## Crystals that contain lanthanum: band gaps

For 14 crystals that contain lanthanum, I give the band gaps below. These are calculated values, obtained with LDA as implemented in VASP 6.6.1. All calculations start from structures relaxed with PBEsol. The column for mean atomic mass is derived from each formula, not computed.

| crystal | mean atomic mass (u) | band gap (eV) |
|---|---|---|
| La3YTi4O12 (Im-3m) | 44.5 | 0.000 |
| LaNi2Ge2 (I4/mmm) | 80.3 | 0.000 |
| CsLaSi4 (Pmmm) | 64.0 | 0.000 |
| LaB3C3 (R3m) | 29.6 | 0.000 |
| LaYCuS4 (I4mm) | 59.9 | 0.000 |
| LiLaNb2O7 (I-4m2) | 40.3 | 1.541 |
| CsLaS2 (R-3m) | 84.0 | 2.252 |
| KLaS2 (R-3m) | 60.5 | 2.455 |
| BaLaBiCl8 (C2) | 69.9 | 3.063 |
| Ba2LaTaO6 (R-3) | 69.1 | 3.620 |
| LaTaO4 (Pmn2_1) | 64.0 | 3.831 |
| La4Y2O9 (R3) | 58.5 | 3.884 |
| LaTaO4 (C2/c) | 64.0 | 3.920 |
| La2YScBe4O10 (P1) | 33.8 | 4.186 |

Sorting by mean atomic mass does not bring the band gap into any recognisable order. Mean band gap: 3.790 eV for the 3 crystals that contain tantalum, 1.580 eV for all others.